### Table of maximum gap near the Fermi level, outward shift of the neighbours and maximum shift of a host atom for point defects in crystals that contain silicon

Calculated maximum gap near the Fermi level, outward shift of the neighbours and maximum shift of a host atom for 11 point defects in crystals that contain silicon. Method: PBEsol. Code: Quantum ESPRESSO 7.5.

| crystal | crystal structure | defect | max. gap near the Fermi level (eV) | mean outward shift of neighbours (Å) | max. shift of a host atom (Å) |
|---|---|---|---|---|---|
| MgSiN2 | I-42d | Mg-on-Si antisite, cell of 32 atoms | 3.3 | 0.26 | 0.265 |
| ZrHfSi2O8 | I-4m2 | Hf-on-Si antisite (site 2 of 2), cell of 36 atoms | 4.7 | 0.23 | 0.255 |
| SiC | wurtzite | Si vacancy, cell of 47 atoms | 1.4 | 0.15 | 0.164 |
| HfTiSi2O8 | I-4m2 | Ti-on-Si antisite (site 1 of 2), cell of 36 atoms | 2.6 | 0.13 | 0.135 |
| TiSi3O8 | Cmmm | O vacancy (site 3 of 3), cell of 23 atoms | 1.2 | 0.03 | 0.112 |
| Si2GeSnO8 | Cmm2 | O vacancy (next to 1 Ge and 2 Si), cell of 23 atoms | 2.1 | 0.01 | 0.537 |
| SiGeO4 | Pnc2 | Si-on-Ge antisite, cell of 24 atoms | 3.4 | −0.07 | 0.082 |
| Si3N4 | P6_3/m | N vacancy (site 1 of 2), cell of 41 atoms | 2.4 | −0.09 | 0.093 |
| Si3Ge3N8 | P-6 | N vacancy (next to 1 Ge and 2 Si), cell of 27 atoms | 0.7 | −0.10 | 0.323 |
| SiO2 | C222_1 | Si vacancy, cell of 35 atoms | 2.4 | −0.24 | 0.979 |
| Y2SiGeO7 | Cm | O vacancy (site 4 of 5), cell of 32 atoms | 3.6 | −0.29 | 0.286 |

No clear link between maximum shift of a host atom and maximum gap near the Fermi level in this table. Maximum gap near the Fermi level runs from 0.7 eV for the N vacancy in Si3Ge3N8 up to 4.7 eV for the Hf-on-Si antisite in ZrHfSi2O8.